Calculated values of density of states near the Fermi level and shear modulus for crystals of three elements

Listed below are the density of states near the Fermi level and shear modulus of 9 crystals of three elements, each computed at the PBEsol level with Quantum ESPRESSO 7.5.

```
crystal,DOS within 0.2 eV of the Fermi level (states/eV per atom),shear modulus (GPa)
BaAl2C2 (P-3m1),0.30,83
LiAg2Si (Heusler),0.24,39
NbCo2Cu (P4/mmm),0.65,66
HfMoSi (P3m1),0.52,45
Cr3GaO (Pm-3m),0.95,123
BaWO3 (cubic perovskite),0.33,100
CuRh2Sn (Heusler),0.39,72
Hg2SeS (P4/mmm),0.46,24
RuWO4 (Cmmm),0.46,115
```

Within this table, the shear modulus could not be predicted from the density of states near the Fermi level. For the 3 crystals that contain oxygen, the shear modulus averaged 113 GPa. The other crystals averaged 55 GPa.